**Point defects in crystals that contain phosphorus: defect formation energy, outward shift of the neighbours, density of states near the Fermi level and maximum shift of a host atom**

The table lists the defect formation energy, outward shift of the neighbours, density of states near the Fermi level and maximum shift of a host atom of 15 point defects in crystals that contain phosphorus, calculated with r2SCAN in the unnamed plane-wave code.

| crystal | crystal structure | defect | defect formation energy (eV) | mean outward shift of neighbours (Å) | DOS within 0.4 eV of the Fermi level (states/eV per atom) | max. shift of a host atom (Å) |
|---|---|---|---|---|---|---|
| TiP | rock salt | P vacancy, cell of 31 atoms | 2.230 | 0.16 | 0.6 | 0.16 |
| NbPS | Immm | S-on-P antisite, cell of 30 atoms | 0.344 | 0.03 | 0.5 | 0.12 |
| Nb4P3C | P3m1 | Nb vacancy (site 6 of 8), cell of 47 atoms | 1.419 | -0.19 | 0.4 | 0.22 |
| In6Sb2As3P | P3m1 | As-on-In antisite (site 1 of 6), cell of 36 atoms | 0.660 | -0.08 | 0.4 | 0.15 |
| LiFeP | P4/nmm | Fe vacancy, cell of 23 atoms | 0.982 | 0.00 | 0.4 | 0.06 |
| BaPtP | P2_13 | Ba vacancy, cell of 23 atoms | 2.887 | -0.03 | 0.4 | 0.18 |
| WP2 | C2/m | P vacancy (8-fold site), cell of 35 atoms | 2.134 | 0.00 | 0.4 | 0.14 |
| Al3InSbAs2P | Amm2 | Sb-on-P antisite, cell of 32 atoms | 1.136 | 0.19 | 0.3 | 0.25 |
| TaNbP2 | Cm | P-on-Ta antisite (site 1 of 3), cell of 36 atoms | 4.566 | 0.01 | 0.3 | 0.06 |
| HfP | P6_3/mmc | P-on-Hf antisite, cell of 32 atoms | 6.996 | -0.04 | 0.3 | 0.10 |
| Hf2AsP | P6_3/mmc | As-on-P antisite, cell of 32 atoms | 0.797 | 0.07 | 0.2 | 0.07 |
| ScAl2GaP4 | P4/mmm | P vacancy (next to 4 Al, 1 Ga and 1 Sc), +3% biaxial strain in the (001) plane, cell of 31 atoms | 1.071 | 0.18 | 0.2 | 0.22 |
| CaCuP | P6_3/mmc | Ca vacancy, cell of 23 atoms | 3.662 | -0.02 | 0.2 | 0.08 |
| Ga4In2Sb3P3 | Pmm2 | Ga-on-Sb antisite (site 2 of 2), cell of 24 atoms | 0.988 | -0.16 | 0.2 | 0.22 |
| Al2Ga2AsPN2 | P2 | Ga-on-P antisite, cell of 32 atoms | 2.216 | 0.13 | 0.1 | 0.39 |

No clear link between outward shift of the neighbours and maximum shift of a host atom appears in these data. The outward shift of the neighbours is largest for the Sb-on-P antisite in Al3InSbAs2P and smallest for the Nb vacancy in Nb4P3C, at 0.19 Å and -0.19 Å.

Each defect is neutral, and its energy counts atoms as exchanged with the pure elements.